## Density of states near the Fermi level, degree of spin polarisation near the Fermi level and net spin moment per atom of crystals that contain gold

For 10 crystals that contain gold, the density of states near the Fermi level, degree of spin polarisation near the Fermi level and net spin moment per atom were calculated with PBE using CP2K 2026.2 and are given below. The crystal structures had previously been relaxed with PBEsol. Unlike the other columns, the mean atomic mass is derived directly from the formula rather than calculated.

| crystal | structure | DOS within 0.2 eV of the Fermi level (states/eV per atom) | mean atomic mass (u) | degree of spin polarisation (%) | net moment per atom (μB) |
|---|---|---|---|---|---|
| Mn2Au2SbAs | P4mm | 0.5 | 116.75 | 11 | 0.05 |
| Fe6AuPt | P4/mmm | 1.0 | 90.89 | 68 | 2.06 |
| Mn2AgAuAs2 | P-4m2 | 0.4 | 94.09 | 8 | 1.19 |
| Ni2AgAu | Pmm2 | 1.2 | 105.56 | 65 | 0.20 |
| TiAu | Pmma | 0.9 | 122.42 | 18 | 0.41 |
| TiAu | CsCl type | 1.3 | 122.42 | 27 | 0.44 |
| Mn2Au3Ir3 | P-4m2 | 0.8 | 159.68 | 40 | 0.95 |
| Mn2AlAu | Pmmm | 0.7 | 83.46 | 51 | 1.56 |
| Mn2Au3Rh3 | P-4m2 | 1.0 | 126.19 | 31 | 0.98 |
| AlNi6Au | P4/mmm | 1.1 | 72.01 | 51 | 0.26 |

No consistent connection is found here between net spin moment per atom and density of states near the Fermi level. The net spin moment per atom ranges from 0.05 μB for Mn2Au2SbAs to 2.06 μB for Fe6AuPt.